### Table of shear modulus and lattice parameter c for crystals of space group I-4m2 that contain phosphorus

Listed here are 8 crystals of space group I-4m2 that contain phosphorus with their shear modulus and lattice parameter c, all calculated with PBE using Quantum ESPRESSO.

```
crystal    shear modulus (GPa)   c (Å)
Al3As2P                   42.2  16.947
AlGa2P3                   49.8  16.498
AlIn2As2P                 31.7  17.869
Al2GaAs2P                 42.7  16.953
AlGa2As2P                 43.4  16.965
In3SbP2                   25.1  18.482
B3PN2                    248.2  11.920
In3As2P                   26.8  18.301
```

Of the crystals listed, B3PN2 has the highest shear modulus (248.2 GPa) and In3SbP2 the lowest shear modulus (25.1 GPa). Crystals with a higher shear modulus tend to have a smaller lattice parameter c. The tendency does not hold for AlGa2As2P and Al3As2P. Here the crystal with the higher shear modulus, AlGa2As2P (43.4 GPa against 42.2 GPa), has the larger lattice parameter c (16.965 Å against 16.947 Å). Taking the 5 crystals that contain arsenic separately gives a mean shear modulus of 37.4 GPa, while the remaining crystals average 107.7 GPa.